Here are 7 films with (311) faces. Their surface energy and mean nearest-neighbour distance were calculated with PET-MAD-S 1.6 in UPET 0.3.1.

| crystal | crystal structure | film | surface energy (J/m²) | mean nearest-neighbour distance (Å) |
|---|---|---|---|---|
| Ru(311) | fcc | 9.2 Å | 3.01 | 2.57 |
| Ir(311) | fcc | 6.9 Å | 2.92 | 2.60 |
| Ta(311) | bcc | 3.5 Å | 2.88 | 2.62 |
| Rh(311) | fcc | 11.4 Å | 2.63 | 2.62 |
| Cu(311) | fcc | 14.0 Å | 1.86 | 2.48 |
| Mg(311) | fcc | 9.5 Å | 0.82 | 3.12 |
| AuGe2(311) | fluorite | 3.7 Å | 0.73 | 2.41 |

Here the mean nearest-neighbour distance and the surface energy look unrelated.